For 16 crystals of space group I-42m we calculated the Debye temperature, elastic constant C33 and elastic constant C13 with PET-OMat-S in UPET. The values are set out in the following table.

| crystal | elastic Debye temperature (K) | C33 (GPa) | C13 (GPa) |
|---|---|---|---|
| BeAl2SiP4 | 606.4 | 145.67 | 59 |
| Zn2InCuS4 | 317.0 | 91.53 | 56 |
| Mg2InCuS4 | 308.8 | 76.68 | 51 |
| In2CdSnP4 | 289.7 | 83.53 | 44 |
| MgCu2SiSe4 | 274.0 | 76.95 | 49 |
| ScZn2CuSe4 | 224.1 | 75.26 | 50 |
| MgCd2HgS4 | 220.9 | 66.80 | 46 |
| Mg2GaAgSe4 | 214.5 | 56.33 | 41 |
| Mg2AlCuTe4 | 209.5 | 57.17 | 34 |
| CaCu2GeSe4 | 199.3 | 42.38 | 44 |
| CoCu2SiTe4 | 198.0 | 66.07 | 41 |
| TaCu3Se4 | 193.8 | 80.31 | 57 |
| TiCoCu2Se4 | 184.9 | 75.82 | 62 |
| NaZn2AlTe4 | 174.7 | 43.05 | 28 |
| GaAgHg2Se4 | 169.3 | 54.62 | 39 |
| Li2CdGeTe4 | 167.8 | 33.36 | 19 |

Of the crystals listed, BeAl2SiP4 has the highest Debye temperature (606.4 K) and Li2CdGeTe4 the lowest (167.8 K). There is a general tendency for the elastic constant C33 to be higher where the Debye temperature is higher. This does not hold for every pair. MgCd2HgS4 has the higher Debye temperature (220.9 K against 193.8 K for TaCu3Se4), yet its elastic constant C33 is lower: 66.80 GPa against 80.31 GPa. For the 3 entries that contain silicon, the mean Debye temperature is 359.5 K. The remaining entries have a mean of 221.1 K.